Here is what I got for 11 crystals that contain silicon. The table lists their effective hole mass and formation energy, all calculated with r2SCAN in VASP 6.6.1.

| crystal | structure | hole mass (mₑ) | formation energy (eV/atom) |
|---|---|---|---|
| Mg2Si | antifluorite | 0.3 | -0.203 |
| Si5C7 | P1 | 0.4 | 0.740 |
| Si9Ge2Sn | Cm | 0.2 | 0.051 |
| Si3Ge2 | C2/m | 0.2 | 0.008 |
| Si3SnO8 | Immm | 1.3 | -2.533 |
| KSiAsO | R3m | 1.1 | -0.681 |
| Mg2SiGeN4 | Pc | 1.7 | -1.098 |
| SiGe7Sn2C10 | C2 | 0.4 | 0.371 |
| GaSiO3 | P-31m | 0.6 | -2.490 |
| Si3SnO8 | Pmmm | 1.4 | -2.484 |
| Si5SnC6 | P3m1 | 0.6 | -0.075 |

- Of all the entries, Si5C7 comes out with the highest formation energy (0.740 eV/atom), while the lowest formation energy belongs to Si3SnO8 (Immm) (-2.533 eV/atom).
- I see a tendency for a larger effective hole mass to come with a lower formation energy, with a few entries that don't follow it.
- I'd point to Si5C7 and Si3Ge2 as one exception. The effective hole mass is 0.4 mₑ for Si5C7 and 0.2 mₑ for Si3Ge2, while the formation energy is 0.740 eV/atom for Si5C7 and 0.008 eV/atom for Si3Ge2, so the formation energy of Si5C7 is higher despite its larger effective hole mass.
- Likewise, Mg2SiGeN4 has a larger effective hole mass than Si3SnO8 (Immm) (1.7 mₑ compared with 1.3 mₑ), and still its formation energy is higher, at -1.098 eV/atom compared with -2.533 eV/atom.